Table of basal-plane product of resistivity and mean free path and Drude plasma energy for crystals of space group R-3m

The table lists the basal-plane product of resistivity and mean free path and Drude plasma energy of 14 crystals of space group R-3m, calculated with PBE in Quantum ESPRESSO.

| crystal | basal-plane product of resistivity and mean free path (×10⁻¹⁶ Ω m²) | Drude plasma energy (eV) |
|---|---|---|
| Ba2N | 25.25 | 2.07 |
| Sr2N | 26.07 | 2.49 |
| Ca2N | 22.46 | 2.65 |
| Al2AsP | 13.18 | 5.45 |
| ZrNbC2 | 11.61 | 5.49 |
| Al2PN | 11.49 | 5.66 |
| CuMo3 | 5.15 | 6.21 |
| FePd | 6.38 | 6.37 |
| Zr2CN | 10.43 | 6.39 |
| NiPd | 5.27 | 6.51 |
| CoPd | 5.87 | 6.54 |
| AgBi2 | 8.21 | 7.84 |
| In2Ag | 7.88 | 8.86 |
| Al3Cu | 6.70 | 9.60 |

The highest Drude plasma energy in the table belongs to Al3Cu (9.60 eV), the lowest to Ba2N (2.07 eV). Most crystals with a larger basal-plane product of resistivity and mean free path show a lower Drude plasma energy, although the pattern is not strict. Compare AgBi2 and CuMo3: the basal-plane product of resistivity and mean free path is 8.21 ×10⁻¹⁶ Ω m² for AgBi2 and 5.15 ×10⁻¹⁶ Ω m² for CuMo3, yet the Drude plasma energy of AgBi2, 7.84 eV, is higher than that of CuMo3, 6.21 eV. The mean Drude plasma energy is 3.85 eV among the 5 crystals that contain nitrogen and 6.99 eV among the others. Replacing one element by the next in its group lowers the Drude plasma energy at each step: Ca2N 2.65 eV, Sr2N 2.49 eV, Ba2N 2.07 eV.